**Work function, density of states near the Fermi level and mean nearest-neighbour distance across single layers**

This table covers 8 single layers and gives work function, density of states near the Fermi level and mean nearest-neighbour distance for each. The values come from PW91 calculations run in VASP 6.6.1.

```
crystal	work function (eV)	DOS within 0.2 eV of the Fermi level (states/eV per atom)	mean nearest-neighbour distance (Å)
HfTe2	4.809	0.2	2.8997
ReTe2	3.943	0.7	2.7109
CrTe2	5.180	0.7	2.7004
NbWSe2S2	5.688	0.6	2.4882
TiTe2	4.894	0.5	2.7821
NbTe2	4.684	0.8	2.8162
NbMoS4	6.083	0.5	2.4346
TaWSe2S2	5.623	0.5	2.4905
```

Sort the rows by work function, and the mean nearest-neighbour distance mostly falls. One exception is HfTe2. Its work function is larger than that of ReTe2, 4.809 eV against 3.943 eV. Yet its mean nearest-neighbour distance is larger, 2.8997 Å against 2.7109 Å. The largest work function belongs to NbMoS4 (6.083 eV), and the smallest work function to ReTe2 (3.943 eV).